Maximum lasting d-shell moment and maximum instantaneous d-shell moment of crystals that contain titanium

The maximum lasting d-shell moment and maximum instantaneous d-shell moment given here for 11 crystals that contain titanium were calculated, with PBEsol+DMFT as the method and w2dynamics as the code. The geometries used here come from an earlier relaxation with r2SCAN. The calculations assume a paramagnet at 600 K. The mean atomic mass is not a result of the calculations. It follows directly from the formula.

```
crystal           max. lasting moment of a d shell (μB)  max. instantaneous moment of a d shell (μB)  mean atomic mass (u)
TiAl2W5 (P-4m2)                                    0.10                                         1.60                127.63
TiMnInPt (F-43m)                                   3.29                                         3.47                103.18
Ti2InW (P4/mmm)                                    0.09                                         1.61                 98.60
TiTe (NiAs type)                                   0.39                                         1.77                 87.73
Zr2TiAl (P4/mmm)                                   0.20                                         1.65                 64.32
MgZr2Ti (P4/mmm)                                   0.08                                         1.63                 63.66
TiAl2Ru (F-43m)                                    0.04                                         1.61                 50.73
TiMo3CN3 (P3m1)                                    0.16                                         1.70                 48.72
HfTiF6 (Fm-3m)                                     1.97                                         2.00                 42.54
TiAl3 (P6_3/mmc)                                   0.21                                         1.68                 32.20
NaTi2O4 (Imm2)                                     0.11                                         1.28                 26.10
```

As a rule, the maximum instantaneous d-shell moment tends to be larger where the maximum lasting d-shell moment is larger. Compare NaTi2O4 and MgZr2Ti: NaTi2O4 has a larger maximum lasting d-shell moment, 0.11 μB against 0.08 μB, and still its maximum instantaneous d-shell moment of 1.28 μB is smaller than the 1.63 μB of MgZr2Ti. The largest maximum lasting d-shell moment belongs to TiMnInPt, at 3.29 μB. The smallest belongs to TiAl2Ru, at 0.04 μB.